For 7 films that contain hafnium, I calculated the surface energy, density of states near the Fermi level and mean nearest-neighbour distance with PBE, using Quantum ESPRESSO. The values are collected below.

```
crystal,crystal structure,film,surface energy (J/m²),DOS within 0.2 eV of the Fermi level (states/eV per atom),mean nearest-neighbour distance (Å)
Hf2Ga(101),I4/mcm,4.2 Å,1.774,1.3,2.80
ZrHfCN(110),P4/mmm,4.6 Å,1.604,0.3,2.23
Hf3N2(11-20),R3m,9.6 Å,2.206,0.6,2.15
Zr2HfN3(100),C2/m,6.9 Å,1.399,0.3,2.21
HfTi3N4(110),P4/mmm,4.3 Å,1.320,0.6,2.08
ZrHf4N5(010),Immm,4.5 Å,1.452,0.5,2.23
ZrHfC2(10-10),R-3m,5.7 Å,3.693,0.7,2.14
```

Of the crystals listed, Hf2Ga(101) has the largest mean nearest-neighbour distance, at 2.80 Å, while HfTi3N4(110) has the smallest, at 2.08 Å. In this set of crystals, the surface energy and the mean nearest-neighbour distance do not appear to be related in any clear way.